## Computed minimum optical phonon frequency and maximum zone-centre phonon frequency without LO shift of crystals that contain silver

For 8 crystals that contain silver, the minimum optical phonon frequency and maximum zone-centre phonon frequency without LO shift given here come from PET-OMat-S calculations run in UPET.

```
crystal,structure,min. optical phonon at Γ (cm⁻¹),"max. phonon at Γ, no LO shift (cm⁻¹)"
Ag2B,Pnnm,38.1,496
CaMgAgN,F-43m,-191.0,225
Ni3Cu2AgBi2,Pmm2,32.0,220
Cd3CoAgPd3,P4mm,70.9,181
Ag3Pd,I4/mmm,113.8,173
InAgAu2Sn,P3m1,25.1,130
AgSnSb3,Cm,-29.2,126
ZnAg2Ge,F-43m,58.8,121
```

Ag3Pd has the highest minimum optical phonon frequency in the table (113.8 cm⁻¹), and CaMgAgN has the lowest minimum optical phonon frequency (-191.0 cm⁻¹). Knowing the maximum zone-centre phonon frequency without LO shift of a crystal here says little about its minimum optical phonon frequency.

In the phonon frequencies listed here, a negative value stands for an imaginary frequency. Such a mode shows that the structure is unstable as given.